## Overview of minimum optical phonon frequency, mean nearest-neighbour distance, density and lattice parameter c in crystals of space group P2/c

For 6 crystals of space group P2/c, we calculated the minimum optical phonon frequency, mean nearest-neighbour distance, density and lattice parameter c with PBE+D3(BJ) in VASP, and the results are collected below.

```
crystal	min. optical phonon at Γ (cm⁻¹)	mean nearest-neighbour distance (Å)	density (g/cm³)	c (Å)
HfCl4	39.44	2.376	3.900	6.18
ZrCl4	42.74	2.395	2.809	6.21
Zn2SO4	58.49	1.666	3.803	8.17
ZrPtSe4	-55.54	2.568	7.400	6.40
SnCl4	42.40	2.414	3.180	6.22
TiCl4	46.26	2.256	2.541	5.91
```

The minimum optical phonon frequency ranges from -55.54 cm⁻¹ for ZrPtSe4 up to 58.49 cm⁻¹ for Zn2SO4. A higher minimum optical phonon frequency tends to go with a smaller mean nearest-neighbour distance, although not in every case. This does not hold for ZrCl4 and HfCl4. The minimum optical phonon frequency of ZrCl4 is higher (42.74 cm⁻¹ against 39.44 cm⁻¹), but its mean nearest-neighbour distance of 2.395 Å is larger than the 2.376 Å of HfCl4. The series TiCl4 46.26 cm⁻¹, ZrCl4 42.74 cm⁻¹, HfCl4 39.44 cm⁻¹ changes a single element down a group, and the minimum optical phonon frequency falls with each step. As is usual, the table gives imaginary phonon frequencies as negative values. Any structure with such a value is not stable in this form.